We have now completed r2SCAN+rVV10 calculations in VASP 6.6.1 for 12 point defects in crystals that contain zinc, and the table below gives the resulting maximum gap near the Fermi level and maximum atomic spin moment for each of them. The geometries entering these calculations come from an earlier relaxation with PBEsol.

\begin{tabular}{lrrrr}
\hline
crystal & crystal structure & defect & max. gap near the Fermi level (eV) & max. spin moment of an atom (μB) \\
\hline
Mg2Zn3O5 & R3m & 11.1\% Mn & 0.596 & 4.4 \\
La2ZnNiO6 & R-3 & La-on-Ni antisite, cell of 40 atoms & 0.462 & 0.1 \\
MgZnSiO4 & Imma & Cu-doped, cell of 28 atoms & 2.422 & 0.7 \\
MgZn3O4 & Pm & Cu-doped, cell of 32 atoms & 0.490 & 0.7 \\
Zn3CdSeS3 & R3m & Bi-doped, cell of 32 atoms & 1.504 & 0.4 \\
Mg6ZnCdO8 & P4/mmm & As-doped, cell of 32 atoms & 1.313 & 0.3 \\
K4ZnAsP & R3m & Li-doped, cell of 28 atoms & 1.070 & 0.2 \\
Zn3SeS2 & R3 & In-doped, cell of 24 atoms & 1.460 & 0.3 \\
ZnCdSiO4 & I2\_12\_12\_1 & Cd vacancy, cell of 27 atoms & 2.671 & 0.2 \\
ZnCl2 & I-42d & Ag-doped, cell of 30 atoms & 3.344 & 0.4 \\
Zn3Al2S6 & R3 & In-doped, cell of 33 atoms & 2.093 & 0.3 \\
Zn2Al3GaO8 & R-3m & Zn vacancy, cell of 27 atoms & 3.854 & 0.4 \\
\hline
\end{tabular}

We see no clear relation between the maximum atomic spin moment and the maximum gap near the Fermi level in this table. Of all the entries, the Zn vacancy in Zn2Al3GaO8 shows the largest maximum gap near the Fermi level, namely 3.854 eV, and the La-on-Ni antisite in La2ZnNiO6 the smallest, namely 0.462 eV.